# Maximum shift of a host atom, defect formation energy and outward shift of the neighbours of point defects in crystals that contain nitrogen

UPET calculations at the PET-OMAD-S level gave the maximum shift of a host atom, defect formation energy and outward shift of the neighbours of 13 point defects in crystals that contain nitrogen shown in the table.

```
crystal    crystal structure                                                                       defect  max. shift of a host atom (Å)  defect formation energy (eV)  mean outward shift of neighbours (Å)
Ti3AlN4                P-43m                                                  N vacancy, cell of 31 atoms                            0.2                           3.8                                 −0.05
ZrHf3N4                Pm-3m                                          Zr-on-Hf antisite, cell of 32 atoms                            0.0                          −0.1                                  0.04
Hf3CN2                 P-3m1  C-on-N antisite, +0.8% biaxial strain in the (0001) plane, cell of 24 atoms                            0.0                           1.6                                 −0.02
Ti4CN3                  Cmmm                              C-on-N antisite (site 1 of 2), cell of 32 atoms                            0.0                           2.0                                 −0.02
WMo3N4                 P-3m1                                   Mo vacancy (site 1 of 2), cell of 31 atoms                            0.2                           0.3                                  0.03
ZrHfTi4N6               C2/m                                   Ti vacancy (site 1 of 2), cell of 23 atoms                            0.1                           3.7                                  0.08
WMoN2                   P3m1                                                  W vacancy, cell of 35 atoms                            0.3                           2.5                                  0.05
TaN                NiAs type                                                 Ta vacancy, cell of 35 atoms                            0.1                          −0.4                                  0.05
TaNb3N4                 Imm2                                   Nb vacancy (site 1 of 2), cell of 31 atoms                            0.1                           1.5                                  0.04
Al2PN                   R-3m                                           P-on-Al antisite, cell of 28 atoms                            0.3                           0.6                                  0.17
AlGa5P2N4               P3m1                            Al-on-P antisite (next to 4 Ga), cell of 36 atoms                            0.2                           1.9                                  0.07
Nb2N                   P-31m                                    N vacancy (site 1 of 2), cell of 26 atoms                            0.0                           0.4                                  0.01
TiWN2                   P3m1                                    W vacancy (site 2 of 2), cell of 31 atoms                            0.4                           1.2                                  0.08
```

No clear relation between the defect formation energy and the maximum shift of a host atom can be seen in this table. Separating the 4 crystals that contain titanium from the others gives mean defect formation energies of 2.7 eV and 0.9 eV, respectively. The defect formation energy is highest for the N vacancy in Ti3AlN4 (3.8 eV) and lowest for the Ta vacancy in TaN (−0.4 eV).